Mean nearest-neighbour distance, Fermi velocity and elastic constant C44 for a set of crystals with the Heusler structure: calculated values

Calculations with vdW-DF-C09 in SIESTA were carried out for 6 crystals with the Heusler structure. The table gives the resulting mean nearest-neighbour distance, Fermi velocity and elastic constant C44. The mean atomic mass listed in the table is not a result of the calculations but follows directly from the chemical formula.

```
crystal  mean nearest-neighbour distance (Å)  mean atomic mass (u)  mean Fermi velocity (×10⁵ m/s)  C44 (GPa)
MgScAg2                                2.883                    71                             5.1         53
LiMg2Ga                                2.881                    31                             6.9         40
LiMg2Ag                                2.863                    41                            10.5         48
LiMg2Zn                                2.841                    30                            11.2         63
MgAlAg2                                2.800                    67                            13.5         69
MgCdAg2                                2.861                    88                            13.9         64
```

There is a general tendency for the elastic constant C44 to be lower in crystals with a larger mean nearest-neighbour distance. One departure from the trend concerns MgScAg2 and LiMg2Ga. With a mean nearest-neighbour distance of 2.883 Å, MgScAg2 lies above LiMg2Ga at 2.881 Å, but its elastic constant C44, 53 GPa, is higher than that of LiMg2Ga, 40 GPa.